Band gaps, calculated for crystals that contain magnesium

Calculated with RPBE in GPAW 26.7.0, the band gaps of 8 crystals that contain magnesium are listed here. The crystal structures were relaxed beforehand with LDA. Mean atomic mass needs no calculation and is derived from the formula.

```
crystal	band gap (eV)	mean atomic mass (u)
Mg2TiGeO6 (R3)	3.367	27
MgGeO3 (R-3)	4.269	29
MgGe2O4 (Imma)	1.206	33
MgZn2O3 (Imm2)	1.659	34
MgZn2CdO4 (Pmm2)	0.924	41
MgSn2O4 (Imma)	0.842	47
MgZn2Se3 (Imm2)	2.027	65
MgMn2BiSb (P3m1)	0.000	93
```

A larger band gap tends to go with a lower mean atomic mass, with some exceptions. The tendency fails for MgZn2Se3 and MgGe2O4: band gap 2.027 eV against 1.206 eV, mean atomic mass 65 u against 33 u. The crystal with the larger band gap, MgZn2Se3, has the higher mean atomic mass. MgGeO3 has the largest band gap in the table, 4.269 eV. The smallest belongs to MgMn2BiSb, with 0.000 eV. The 3 crystals that contain germanium have a mean band gap of 2.947 eV, the others one of 1.090 eV.